For 18 crystals of space group R3m, the elastic constant C33, density and elastic constant C11 were calculated with PET-OMat-S using UPET 0.3.1. The results are given in the table.

| crystal | C33 (GPa) | density (g/cm³) | C11 (GPa) |
|---|---|---|---|
| CaCdFe4O8 | 224.2 | 4.83 | 206.72 |
| Cr3PO7 | 251.5 | 3.76 | 168.34 |
| NiAgPI | 131.5 | 6.39 | 75.34 |
| TiNbAsC | 254.3 | 6.68 | 272.33 |
| FeRuO3 | 132.7 | 5.23 | 121.04 |
| Cd7Te5Se2 | 63.9 | 5.45 | 58.63 |
| MgCd3SeS3 | 83.0 | 4.24 | 76.49 |
| MnCuTeSe | 96.5 | 6.74 | 103.39 |
| MgZn4Te5 | 74.6 | 5.02 | 66.15 |
| ZrTaSiC | 268.0 | 8.56 | 250.53 |
| ZrTi4V2N7 | 421.6 | 5.89 | 455.17 |
| Ga4SbAs2P3 | 89.2 | 4.46 | 68.14 |
| HfTiN2 | 323.6 | 7.83 | 308.57 |
| Al2GaTlBAs5 | 136.3 | 5.12 | 101.63 |
| Mn2CoAuSb2 | 150.9 | 8.77 | 141.07 |
| Si3Ge3PbC | 117.8 | 5.25 | 117.94 |
| SrTiNi2P2 | 130.6 | 5.02 | 174.35 |
| GeSnC12 | 193.3 | 4.96 | 544.10 |

For most pairs of crystals in the table, the one with the higher elastic constant C33 also has the higher elastic constant C11. Although the elastic constant C33 of ZrTaSiC (268.0 GPa) is higher than that of GeSnC12 (193.3 GPa), the elastic constant C11 of ZrTaSiC (250.53 GPa) is lower than that of GeSnC12 (544.10 GPa). The same deviation occurs for NiAgPI relative to MnCuTeSe. The higher elastic constant C33 belongs to NiAgPI (131.5 GPa vs. 96.5 GPa), but its elastic constant C11 is lower (75.34 GPa vs. 103.39 GPa). Of the crystals in the table, GeSnC12 has the highest elastic constant C11 (544.10 GPa) and Cd7Te5Se2 the lowest elastic constant C11 (58.63 GPa).

It cannot be concluded from these calculations that all of the crystals can be made. Some have not been realized outside computation.